Table of distance to the site's neighbours, density of states near the Fermi level and change in volume per atom for point defects in crystals that contain carbon

Below are calculated values of distance to the site's neighbours, density of states near the Fermi level and change in volume per atom for 8 point defects in crystals that contain carbon. The calculations used PBEsol in VASP 6.6.1.

| crystal | crystal structure | defect | mean distance to neighbours (Å) | DOS within 0.4 eV of the Fermi level (states/eV per atom) | change in volume (%) |
|---|---|---|---|---|---|
| TiNbAlC | P-3m1 | 12.5% Zn | 2.96 | 0.371 | 0.01 |
| Re2C | P6_3/mmc | Mn-doped, cell of 24 atoms | 2.07 | 0.288 | -1.27 |
| TiWC | P3m1 | Hf-doped, cell of 27 atoms | 2.18 | 0.446 | 1.43 |
| HfTiCN | Pm | 25% Cl | 2.39 | 0.374 | 5.40 |
| WSi4C5 | R3m | 6.67% P | 2.29 | 0.233 | 2.58 |
| Si4GeSnC4 | R3m | 8.33% B | 1.99 | 0.107 | 1.67 |
| La3InC | Pm-3m | 12.5% S | 2.76 | 0.722 | 2.39 |
| ZrHfAl4C5 | R3m | 6.67% N | 2.05 | 0.101 | -0.86 |

A larger distance to the site's neighbours usually goes with a higher density of states near the Fermi level here. This is a tendency, not a strict rule. TiNbAlC with 12.5% Zn has a larger distance to the site's neighbours than Hf-doped TiWC, at 2.96 Å against 2.18 Å. Yet its density of states near the Fermi level is lower, at 0.371 states/eV per atom against 0.446 states/eV per atom. La3InC with 12.5% S has the highest density of states near the Fermi level in the table, at 0.722 states/eV per atom. ZrHfAl4C5 with 6.67% N has the lowest, at 0.101 states/eV per atom.